### Table of volume per atom, density of states near the Fermi level and density for crystals that contain copper

Listed here are the volume per atom, density of states near the Fermi level and density of 7 crystals that contain copper. All values were obtained from PBE calculations run in VASP.

```
crystal          structure  volume per atom (Å³)  DOS within 0.2 eV of the Fermi level (states/eV per atom)  density (g/cm³)
AlCu2Ag2              Immm                14.967                                                      0.283             8.21
InCu2                 Amm2                15.870                                                      0.298             8.44
GaCu6Bi              P-6m2                14.653                                                      0.308             9.35
KCuCl3    cubic perovskite                22.938                                                      0.320             3.03
CuAgPtSn             F-43m                16.831                                                      0.355            11.97
SrCu2Sb2             P-3m1                25.194                                                      0.482             6.04
ZnCuS2               P-4m2                18.967                                                      0.679             4.23
```

Where a crystal has a larger volume per atom than another, its density of states near the Fermi level is in most cases higher as well. A counterexample is given by AlCu2Ag2 and GaCu6Bi. Although AlCu2Ag2 has the larger volume per atom (14.967 Å³ against 14.653 Å³), a lower density of states near the Fermi level is obtained for it (0.283 states/eV per atom against 0.308 states/eV per atom).